## Table of minimum direct gap and ionisation energy for films with (11-20) faces that contain arsenic

Listed here are 7 films with (11-20) faces that contain arsenic together with their minimum direct gap and ionisation energy, as calculated in VASP 6.6.1 at the HSE06 level. Structural relaxation was carried out separately, with r2SCAN, before these values were calculated.

```
crystal            crystal structure   film  minimum direct gap (eV)  ionisation energy (eV)
BaAgAs(11-20)               P6_3/mmc  4.6 Å                    1.332                     3.7
In5Sb3As2(11-20)                 R3m  4.5 Å                    2.048                     5.3
Al3SbAs2(11-20)                 P3m1  8.3 Å                    1.887                     5.6
Al5SbAs3P(11-20)                 R3m  6.1 Å                    0.765                     5.6
Al3GaBiAs3(11-20)                R3m  4.1 Å                    2.471                     5.7
GaAlAs2(11-20)                   R3m  4.0 Å                    2.651                     5.9
Al5As3P2(11-20)                  R3m  4.0 Å                    2.919                     6.3
```

There is a broad tendency for the minimum direct gap and the ionisation energy to rise together, with some exceptions. In5Sb3As2(11-20) and Al5SbAs3P(11-20) run against this trend. The minimum direct gap of In5Sb3As2(11-20) is larger (2.048 eV versus 0.765 eV), while its ionisation energy is lower (5.3 eV versus 5.6 eV).